Substitution energy and density of states near the Fermi level for a set of point defects in crystals that contain sodium

We calculated the substitution energy and density of states near the Fermi level of 12 point defects in crystals that contain sodium with PBE, using VASP. The results are given in the table.

| crystal | crystal structure | defect | substitution energy (eV) | DOS within 0.4 eV of the Fermi level (states/eV per atom) |
|---|---|---|---|---|
| NaFeAs | P4/nmm | W-doped, cell of 24 atoms | 2.2 | 0.73 |
| NaAu2 | cubic Laves | Hf-doped, cell of 24 atoms | 1.6 | 0.37 |
| BaNaP6 | Cm | Ta-doped, cell of 32 atoms | 1.4 | 0.29 |
| NaBi | P4/mmm | Ti-doped, cell of 32 atoms | 0.8 | 0.40 |
| Na2Re2AsP | P4mm | Se-doped, +3% biaxial strain in the (001) plane, cell of 24 atoms | 0.7 | 0.51 |
| NaAgSn | P6_3/mmc | Al-doped, cell of 36 atoms | 0.5 | 0.38 |
| NaAlGe | P4/nmm | Bi-doped, cell of 24 atoms | 0.4 | 0.18 |
| NaAg2 | cubic Laves | In-doped, cell of 24 atoms | 0.4 | 0.31 |
| NaAlSi | Cmme | Sn-doped, −1% biaxial strain in the (110) plane, cell of 24 atoms | 0.1 | 0.16 |
| Na3InO2 | Pmmm | Zn-doped, cell of 24 atoms | -0.8 | 0.19 |
| NaSc2AgTe2Se2 | P4/mmm | Mg-doped, cell of 32 atoms | -1.7 | 0.26 |
| NaPd3O4 | Pm-3n | Hf-doped, cell of 32 atoms | -6.0 | 0.25 |

In general, a higher density of states near the Fermi level goes with a higher substitution energy, with some exceptions. For Se-doped Na2Re2AsP and Hf-doped NaAu2 the order is not as expected. Se-doped Na2Re2AsP has a higher density of states near the Fermi level (0.51 states/eV per atom against 0.37 states/eV per atom) and a lower substitution energy (0.7 eV against 1.6 eV). The density of states near the Fermi level is highest for W-doped NaFeAs and lowest for Sn-doped NaAlSi.